**Calculated formation energy and density of states near the Fermi level for crystals of space group Amm2 that contain nickel**

For 8 crystals of space group Amm2 that contain nickel, the table gives the formation energy and density of states near the Fermi level calculated with PBE in VASP. The mean atomic mass is not a calculated result but follows from the formula.

\begin{tabular}{lrrr}
\hline
crystal & formation energy (eV/atom) & mean atomic mass (u) & DOS within 0.2 eV of the Fermi level (states/eV per atom) \\
\hline
CoNiC2 & 0.59 & 35 & 0.75 \\
Ni5CuBi2 & 0.14 & 97 & 1.01 \\
Ni3Ru7 & 0.06 & 88 & 1.17 \\
Ni5CuSb2 & -0.10 & 75 & 0.81 \\
CoNiB2 & -0.31 & 35 & 0.53 \\
Ni3PtSi2Ge2 & -0.33 & 72 & 0.30 \\
Cd3NiS4 & -0.44 & 66 & 0.38 \\
TiAl2CoNi2 & -0.47 & 46 & 0.73 \\
\hline
\end{tabular}

The table shows a tendency for a higher density of states near the Fermi level to go along with a higher formation energy. One exception is Ni3Ru7: its density of states near the Fermi level is higher than that of CoNiC2 (1.17 states/eV per atom against 0.75 states/eV per atom), yet its formation energy is lower (0.06 eV/atom against 0.59 eV/atom). The highest density of states near the Fermi level in the table belongs to Ni3Ru7 (1.17 states/eV per atom), the lowest to Ni3PtSi2Ge2 (0.30 states/eV per atom).